### Calculated distance to the site's neighbours, change in volume per atom and substitution energy of point defects in crystals that contain phosphorus

We calculated the distance to the site's neighbours, change in volume per atom and substitution energy of 7 point defects in crystals that contain phosphorus with PBEsol. The runs were done in VASP. The table shows the results.

<table>
<tr><th>crystal</th><th>crystal structure</th><th>defect</th><th>mean distance to neighbours (Å)</th><th>change in volume (%)</th><th>substitution energy (eV)</th></tr>
<tr><td>Al2GaAs2P</td><td>P3m1</td><td>Si-doped, cell of 24 atoms</td><td>2.4293</td><td>0.11</td><td>1.99</td></tr>
<tr><td>Al2AsP</td><td>R3m</td><td>Zn-doped, +4.5% biaxial strain in the (0001) plane, cell of 28 atoms</td><td>2.4677</td><td>-0.72</td><td>1.35</td></tr>
<tr><td>AlInSbP</td><td>Pmm2</td><td>Ge-doped, cell of 32 atoms</td><td>2.5343</td><td>0.66</td><td>1.04</td></tr>
<tr><td>CoP3</td><td>Im-3</td><td>Ru-doped, cell of 32 atoms</td><td>2.2880</td><td>1.87</td><td>0.72</td></tr>
<tr><td>K2Be2AsP</td><td>P-6m2</td><td>Te-doped, cell of 24 atoms</td><td>2.3680</td><td>2.61</td><td>0.57</td></tr>
<tr><td>Cu3PTe4</td><td>I-42m</td><td>Hg-doped, cell of 32 atoms</td><td>2.8106</td><td>2.53</td><td>0.20</td></tr>
<tr><td>ScP</td><td>rock salt</td><td>Y-doped, cell of 32 atoms</td><td>2.7013</td><td>1.38</td><td>-0.03</td></tr>
</table>

The substitution energy and the change in volume per atom tend to move in opposite directions. A higher substitution energy mostly goes with a smaller change in volume per atom. The tendency does not hold for Te-doped K2Be2AsP and Y-doped ScP. The substitution energy of Te-doped K2Be2AsP is higher (0.57 eV, against -0.03 eV for Y-doped ScP). Its change in volume per atom is larger (2.61 %, against 1.38 %). Defect energies here are for neutral defects. Atoms come from or go to the pure elements.